Crystals of space group R3: band gaps

For 14 crystals of space group R3, band gaps were calculated with LAK, using VASP. Atomic positions and cells were first relaxed with PBEsol. Mean atomic masses come from the formulas, not from the calculations.

| crystal | mean atomic mass (u) | band gap (eV) |
|---|---|---|
| Li7TaO6 | 23.3 | 5.20 |
| V3Al3N8 | 24.7 | 0.48 |
| YAl3O6 | 26.6 | 6.09 |
| Ti2AlGaO6 | 28.8 | 0.00 |
| Mn3SO6 | 29.3 | 1.41 |
| ScAl2InO6 | 31.0 | 4.44 |
| NaLiNb2O6 | 31.2 | 4.61 |
| Mn3SeO6 | 34.0 | 0.88 |
| Mn3TeO6 | 38.8 | 0.50 |
| Co3NiSi4 | 43.5 | 0.00 |
| ScTi2BiO6 | 44.6 | 0.00 |
| LiAgIr2O6 | 59.5 | 0.00 |
| MnFeBi2O6 | 62.5 | 0.00 |
| InAg4Bi | 125.9 | 0.00 |

A lower mean atomic mass is mostly found in crystals whose band gap is larger. An exception: NaLiNb2O6 has a larger band gap than V3Al3N8 (4.61 eV against 0.48 eV), while its mean atomic mass is higher (31.2 u against 24.7 u). Mn3TeO6 and Ti2AlGaO6 likewise go against the tendency. The band gap of Mn3TeO6 is larger (0.50 eV against 0.00 eV), and still its mean atomic mass is higher (38.8 u against 28.8 u). Mean band gap: 0.00 eV for the 3 crystals that contain bismuth, 2.15 eV for the rest. In the series Mn3SO6 1.41 eV, Mn3SeO6 0.88 eV, Mn3TeO6 0.50 eV, one element moves down its group and the band gap falls at each step.